Table 1 gives calculated values of minimum direct gap and density for 6 crystals that contain oxygen. The calculations used rev-vdW-DF2 and were run in CP2K 2026.2.

```
crystal  structure  minimum direct gap (eV)  density (g/cm³)
HfPbSO2     P4/mmm                     1.54              8.6
V2O5          Pmmn                     2.01              3.4
LuAgO2        R-3m                     2.61              8.3
TiO2          Pbcn                     2.63              4.3
OsO4          C2/c                     3.36              5.3
ZrHfO4          Pc                     4.10              8.3
```

No systematic trend links the density to the minimum direct gap in this set. HfPbSO2 shows the highest density in the table, with 8.6 g/cm³. V2O5 lies at the other end, with 3.4 g/cm³.